For 8 crystals of space group Cm, the formation energy and density were calculated with PBE using VASP. The results are collected in the following table.

| crystal | formation energy (eV/atom) | density (g/cm³) |
|---|---|---|
| Si5Sn7 | 0.14 | 4.62 |
| ZnAl3Ga4 | 0.06 | 4.49 |
| Ga2In4As3N3 | 0.02 | 5.89 |
| GaIn2Sb3 | -0.11 | 5.37 |
| W3Si4Ge2 | -0.17 | 10.47 |
| BiSbTe2Se | -0.22 | 6.55 |
| Zn2Hg3Te4Se | -0.29 | 6.77 |
| Ta7WSi2C6 | -0.32 | 12.83 |

In general, the formation energy is lower where the density is higher, with some exceptions. Not every pair follows the trend, however. Si5Sn7 has a higher density than ZnAl3Ga4, with 4.62 g/cm³ compared with 4.49 g/cm³, but its formation energy of 0.14 eV/atom is higher than the 0.06 eV/atom of ZnAl3Ga4.